The table lists the Young's modulus, lattice parameter a and Debye temperature of 8 crystals of space group P2 that contain tin, which we calculate with SevenNet-0 in SevenNet 0.13.0.

| crystal | Young's modulus (GPa) | a (Å) | elastic Debye temperature (K) |
|---|---|---|---|
| Cu5Au5Sn2 | 30.08 | 5.43 | 119 |
| SnCO4 | 68.87 | 5.24 | 346 |
| Hf2TiSnO8 | 192.57 | 4.81 | 453 |
| SiSn2PbO8 | 164.72 | 4.68 | 432 |
| HfSiSn2O8 | 219.23 | 4.66 | 511 |
| SiGeSn2O8 | 252.23 | 4.56 | 603 |
| HfSiGeSnO8 | 237.87 | 4.54 | 550 |
| SiGe2SnO8 | 265.47 | 4.42 | 646 |

We see lattice parameter a and Debye temperature move in opposite directions in most rows: a crystal with a larger lattice parameter a usually has a lower Debye temperature. Hf2TiSnO8 and SiSn2PbO8 go against this tendency: Hf2TiSnO8 has the larger lattice parameter a (4.81 Å against 4.68 Å), yet its Debye temperature is higher, 453 K against 432 K. Of all entries, Cu5Au5Sn2 shows the largest lattice parameter a (5.43 Å) and SiGe2SnO8 the smallest lattice parameter a (4.42 Å).

The results say nothing about whether all of these crystals can be made. Some of them exist only on paper.